## Crystals of three elements and their calculated mean nearest-neighbour distance, density, elastic constant C13 and minimum optical phonon frequency

The table summarizes the mean nearest-neighbour distance, density, elastic constant C13 and minimum optical phonon frequency computed for 15 crystals of three elements, using the PET-OMAD-S method as implemented in UPET.

| crystal | mean nearest-neighbour distance (Å) | density (g/cm³) | C13 (GPa) | min. optical phonon at Γ (cm⁻¹) |
|---|---|---|---|---|
| RbScS2 (R-3m) | 2.75 | 3.438 | 29.9 | 87.6 |
| Mg4PI5 (P-62m) | 2.67 | 3.725 | 12.4 | -92.0 |
| Al3BAs4 (R3m) | 2.31 | 3.945 | 41.4 | 53.5 |
| Al4Sb3As (I-42m) | 2.55 | 4.148 | 40.5 | 70.5 |
| KSnSb (P6_3mc) | 3.10 | 4.350 | 13.9 | 32.4 |
| KCu4S3 (P4/mmm) | 2.42 | 4.822 | 39.3 | 61.2 |
| Si4Ge5Pb (I-4m2) | 2.44 | 4.930 | 51.1 | 22.8 |
| RbLuS2 (R-3m) | 2.84 | 5.298 | 26.7 | 67.2 |
| ScInO3 (P6_3/mmc) | 2.08 | 5.418 | 87.3 | 69.9 |
| Ge4SnPb (P3m1) | 2.57 | 6.172 | 28.8 | 27.2 |
| InBN2 (P-4m2) | 1.78 | 6.425 | 146.3 | 252.2 |
| TiNb2Al (P4/mmm) | 2.80 | 6.447 | 107.0 | 139.1 |
| BiAsO4 (I4_1/a) | 1.85 | 7.553 | 92.1 | 80.2 |
| NbPbC2 (P-3m1) | 2.15 | 8.064 | 17.5 | 21.9 |
| NbWC (P3m1) | 2.14 | 12.293 | 178.6 | 130.6 |

With 252.2 cm⁻¹, the minimum optical phonon frequency of InBN2 is the highest in the set. The lowest minimum optical phonon frequency, -92.0 cm⁻¹, is calculated for Mg4PI5. A higher minimum optical phonon frequency is generally accompanied by a higher elastic constant C13, although the trend is not strict. One counterexample is found in RbLuS2, whose minimum optical phonon frequency is higher than that of Si4Ge5Pb (67.2 cm⁻¹ against 22.8 cm⁻¹) while its elastic constant C13 is lower (26.7 GPa against 51.1 GPa). In the table, imaginary phonon frequencies are reported as negative values. Their presence shows that the structure is not stable in the given form.